### Summary: Poisson's ratio and elastic constant C12 of crystals that contain thorium

For 9 crystals that contain thorium I computed the Poisson's ratio and elastic constant C12 with PBEsol in the unnamed code. The table gives the results.

```
crystal	structure	Poisson's ratio	C12 (GPa)
Th2BiIO2	P4mm	0.216	58.35
ThGeSe	I4/mmm	0.267	69.04
Th2Ag	I4/mcm	0.341	70.47
ThSbTe	P4/nmm	0.306	75.54
ThInTe	P4/nmm	0.294	80.80
ThCo2Si2	I4/mmm	0.283	90.15
ThPd2Ge2	I4/mmm	0.343	99.24
ThLaIr6B4	P6/mmm	0.304	132.39
ThCo2H2	P6/mmm	0.388	170.57
```

Crystals with a higher Poisson's ratio mostly have a higher elastic constant C12 as well. One exception is Th2Ag: its Poisson's ratio is higher than that of ThCo2Si2 (0.341 against 0.283), yet its elastic constant C12 is lower (70.47 GPa against 90.15 GPa). ThSbTe and ThLaIr6B4 are almost equal in Poisson's ratio, at 0.306 and 0.304. Their elastic constants C12, 75.54 GPa and 132.39 GPa, are clearly apart. The Poisson's ratio ranges from 0.216 for Th2BiIO2 to 0.388 for ThCo2H2.